This brief covers 8 crystals that contain nitrogen. For each, it gives density of states near the Fermi level and volume per atom. The values come from LAK calculations run in VASP.

| crystal | structure | DOS within 0.2 eV of the Fermi level (states/eV per atom) | volume per atom (Å³) |
|---|---|---|---|
| AlSn3N | Pm-3m | 0.475 | 21.832 |
| Ti2WN3 | I4/mmm | 0.497 | 9.998 |
| TiVWN3 | Imm2 | 0.574 | 9.751 |
| Al2AsN | P-4m2 | 0.094 | 15.924 |
| Hf2Ti3C2N3 | I4/mmm | 0.345 | 11.015 |
| Ti2NbN3 | I4/mmm | 0.440 | 10.233 |
| Ti2MoN3 | I4/mmm | 0.519 | 10.010 |
| TaVCN | R3m | 0.429 | 10.262 |

The density of states near the Fermi level and the volume per atom tend to move in opposite directions. Crystals with a higher density of states near the Fermi level mostly have a smaller volume per atom. Not every pair fits. For AlSn3N, the density of states near the Fermi level is 0.475 states/eV per atom, higher than the 0.345 states/eV per atom of Hf2Ti3C2N3. Its volume per atom of 21.832 Å³ is larger than the 11.015 Å³ of Hf2Ti3C2N3. The largest volume per atom belongs to AlSn3N, at 21.832 Å³. The smallest belongs to TiVWN3, at 9.751 Å³. Split the table by whether the crystals contain titanium. The 5 that do average 10.201 Å³ in volume per atom. The rest average 16.006 Å³.